Elastic constant C13, elastic constant C11 and Poisson's ratio in crystals of three elements

Calculations with MACE-MPA-0+D3(BJ) in MACE give the elastic constant C13, elastic constant C11 and Poisson's ratio of the 13 crystals of three elements shown in the table.

```
crystal   structure  C13 (GPa)  C11 (GPa)  Poisson's ratio
Mg2TeSe        R-3m       38.7        105           0.2499
KBiS2          R-3m       26.2         78           0.2519
InGeTe3         R-3       14.8         64           0.2906
LaAlTe3        P3m1       12.0         41           0.2836
HfSiC2       P6_3mc      120.0        219           0.4461
MgH2O2        P-3m1       18.4        178           0.2104
Al4GaAs5        I-4       72.5        126           0.3203
MgGeN2         R-3m       52.8        418           0.2291
ScAlO3          R3c       95.0        378           0.2589
VSnS4          P3m1       13.2        121           0.3249
Ga4InP5         R3m       47.2        137           0.2943
Ga4Se3S        P3m1       12.8         97           0.2542
Sn2SeS3        P3m1        8.9        122           0.2549
```

Among these crystals the Poisson's ratio is highest for HfSiC2 (0.4461) and lowest for MgH2O2 (0.2104). Across the table, elastic constant C13 does not follow Poisson's ratio in any evident way.

The Poisson's ratio of ScAlO3 (0.2589) is close to that of Sn2SeS3 (0.2549), while the elastic constant C13 is 95.0 GPa and 8.9 GPa respectively. Averaged over the 3 crystals that contain magnesium, the Poisson's ratio is 0.2298, compared with 0.2980 for the rest.